We calculated the density and volume per atom of 12 crystals of space group Cmmm with PBEsol, using GPAW 26.7.0, and collected the results in this table. No calculation is needed for the mean atomic mass, since the formula fixes it.

| crystal | mean atomic mass (u) | density (g/cm³) | volume per atom (Å³) |
|---|---|---|---|
| SnC3O8 | 24 | 4.276 | 9.150 |
| BeCdF4 | 33 | 4.939 | 11.063 |
| AgAsF4 | 43 | 4.558 | 15.713 |
| ZrTi2NbSi4 | 49 | 5.287 | 15.399 |
| YScIn2N4 | 52 | 6.895 | 12.629 |
| BaSrHf2O6 | 68 | 7.968 | 14.128 |
| Ta2CuAgS6 | 73 | 6.279 | 19.191 |
| Cu3Rh | 73 | 10.059 | 12.114 |
| BiSbSeO2 | 88 | 8.423 | 17.415 |
| HfTaCo4Ge4 | 89 | 10.642 | 13.820 |
| TeSe3 | 91 | 6.361 | 23.790 |
| AlW | 105 | 11.587 | 15.106 |

Crystals with a higher density tend to have a higher mean atomic mass as well. Cu3Rh and TeSe3 go against the trend. With 10.059 g/cm³ against 6.361 g/cm³, Cu3Rh has the higher density, yet its mean atomic mass of 73 u is lower than the 91 u of TeSe3. Although its atoms are heavier, TeSe3 is less dense than Cu3Rh. This comes down to volume per atom, which is 23.790 Å³ for TeSe3 and 12.114 Å³ for Cu3Rh. Density is mean atomic mass over volume per atom, and here the difference in volume outweighs the difference in mass. The density ranges from 4.276 g/cm³ for SnC3O8 up to 11.587 g/cm³ for AlW.